Listed below are 14 films that contain iron. Their maximum atomic spin moment and work function were calculated in SIESTA with WC. Before these calculations, all structures were relaxed with PBEsol.

```
crystal,crystal structure,film,max. spin moment of an atom (μB),work function (eV)
Al3Fe2(001),I4/mmm,7.1 Å,0.0,3.095
FeBi2(101),I4/mcm,10.9 Å,2.7,3.932
Fe2MoB4(001),Immm,6.3 Å,1.8,4.325
Fe7Mo2(001),–,"13 Å, Mo at the surface",2.5,4.354
Fe3Sn(0001),P6_3/mmc,4.3 Å,2.6,4.387
Ta2Fe7(001),–,"13 Å, Ta at the surface",2.4,4.438
V2FeRu(110),P4/mmm,8.3 Å,1.4,4.452
Fe3NiP2(100),Pmn2_1,7.0 Å,2.5,4.564
AlFeCo2(110),Heusler,8.0 Å,2.8,4.646
Fe3Si(110),Fm-3m,7.8 Å,2.7,4.653
Fe2CoNi(110),P4/mmm,4.1 Å,3.0,4.718
Fe3Pt(111),Cu3Au type,4.2 Å,2.9,4.730
FePt(110),P4/mmm,9.5 Å,3.2,4.810
Fe2NiPt(110),Pmmm,4.2 Å,2.9,4.967
```

- Crystals with a larger work function mostly have a larger maximum atomic spin moment.
- Against the trend, V2FeRu(110) has a larger work function than FeBi2(101), 4.452 eV against 3.932 eV, while its maximum atomic spin moment of 1.4 μB is smaller than the 2.7 μB of FeBi2(101).
- FePt(110) tops the table in maximum atomic spin moment with 3.2 μB, and Al3Fe2(001) comes last with 0.0 μB.
- For the 3 crystals that contain platinum, the mean maximum atomic spin moment is 3.0 μB, compared with 2.2 μB for the rest.